### Calculated band gaps of crystals that contain phosphorus

We calculated the band gaps of 6 crystals that contain phosphorus with WC, using Quantum ESPRESSO 7.5, and collected the results in the table. The structures used here come from an earlier relaxation with r2SCAN, a different method. Unlike the other columns, the mean atomic mass comes from the chemical formula, not from the calculations.

```
crystal           band gap (eV)  mean atomic mass (u)
Cd2SiGeAsP3 (P1)          0.915                    62
AlBP2 (P3m1)              0.441                    25
CdSnP2 (I-42d)            0.272                    73
NiP2 (Pa-3)               0.000                    40
Ba2VPN4 (P4mm)            0.000                    52
TaNb2P3 (C2/m)            0.000                    77
```

Sorting by band gap does not sort the crystals by mean atomic mass in any clear way, so the two seem unrelated in this table.